The table below gives the density of states near the Fermi level, density and volume per atom of 7 crystals of space group Fmm2. All values were obtained from rev-vdW-DF2 calculations carried out in CP2K.

\begin{tabular}{lrrr}
\hline
crystal & DOS within 0.2 eV of the Fermi level (states/eV per atom) & density (g/cm³) & volume per atom (Å³) \\
\hline
VWMoSi6 & 0.34 & 6.859 & 13.43 \\
TiWMoSi6 & 0.33 & 6.612 & 13.85 \\
TaNbWSi6 & 0.26 & 7.997 & 14.45 \\
Ta2W2Mo & 0.56 & 16.555 & 16.56 \\
NbVWSi6 & 0.32 & 6.605 & 13.86 \\
NbWMoSi6 & 0.28 & 7.108 & 14.05 \\
W2MoSi4Ge2 & 0.14 & 9.289 & 14.33 \\
\hline
\end{tabular}

Of the crystals considered, Ta2W2Mo has the largest volume per atom, at 16.56 Å³, whereas VWMoSi6, at 13.43 Å³, has the smallest. Broadly speaking, the density follows the volume per atom: where one is larger, the other is usually higher. NbVWSi6 and VWMoSi6 depart from this pattern: with 13.86 Å³ against 13.43 Å³, NbVWSi6 has the larger volume per atom, yet its density of 6.605 g/cm³ is lower than the 6.859 g/cm³ found for VWMoSi6. The density equals the mean atomic mass divided by the volume per atom. With the mass in u and the volume in Å³, multiplying by 1.6605 gives the density in g/cm³. Not all of the crystals listed need be obtainable in practice. Calculations such as these do not address that question, and some of the structures exist only on paper.